## Calculated substitution energy and change in volume per atom of point defects in crystals that contain sulfur

The substitution energy and change in volume per atom of 19 point defects in crystals that contain sulfur were computed with GPAW 26.7.0, using PBE+D3(BJ), and are shown in the following table.

| crystal | crystal structure | defect | substitution energy (eV) | change in volume (%) |
|---|---|---|---|---|
| WSeS | P-6m2 | Nb-doped, cell of 24 atoms | -1.0 | 0.384 |
| NbSeS | P-6m2 | I-doped, cell of 24 atoms | -0.3 | 2.242 |
| W3SeS5 | Cm | Mo-doped, cell of 27 atoms | -0.2 | -0.102 |
| WMoTeS3 | P3m1 | V-doped, cell of 24 atoms | 0.1 | -0.459 |
| MoTeS | Cm | V-doped, cell of 27 atoms | 0.1 | -1.175 |
| MoS2 | P6_3/mmc | W-doped, +1.5% biaxial strain in the (0001) plane, cell of 24 atoms | 0.1 | 0.060 |
| Hf5Se4S6 | P3m1 | Y-doped, cell of 45 atoms | 0.2 | 0.101 |
| Ga3InSe3S | P3m1 | Cl-doped, cell of 32 atoms | 0.5 | 0.185 |
| Sn3Se4S2 | P3m1 | Sb-doped, cell of 36 atoms | 0.7 | -0.230 |
| SnS2 | CdI2 type | Ga-doped, cell of 27 atoms | 0.8 | -3.736 |
| TaMoS4 | P-6m2 | Br-doped, cell of 24 atoms | 0.9 | 0.099 |
| WTeS | P-3m1 | I-doped, −2.25% biaxial strain in the (0001) plane, cell of 24 atoms | 1.1 | 0.351 |
| HfVS4 | P-3m1 | Ta-doped, cell of 24 atoms | 1.3 | -2.204 |
| Ga2SeS | P-6m2 | Sn-doped, cell of 32 atoms | 1.6 | 1.034 |
| HfSnS4 | P2/m | Nb-doped, +1.5% biaxial strain in the (100) plane, cell of 24 atoms | 1.8 | -0.479 |
| VMoS4 | P-6m2 | As-doped, cell of 24 atoms | 1.9 | -0.640 |
| ZrHfSe2S2 | Pm | Sb-doped, cell of 24 atoms | 2.5 | -0.482 |
| Hf2Se3S | P3m1 | Bi-doped, cell of 24 atoms | 3.4 | 2.213 |
| MoSeS | P-3m1 | Sb-doped, −3% biaxial strain in the (0001) plane, cell of 24 atoms | 5.7 | 1.648 |

The substitution energy does not follow the change in volume per atom in any clear way here. No crystal in the table exceeds the change in volume per atom of I-doped NbSeS, which is 2.242 %, and none falls below that of Ga-doped SnS2, which is -3.736 %.

For the defects, two conventions apply: they are neutral, and atoms are exchanged with the pure elements.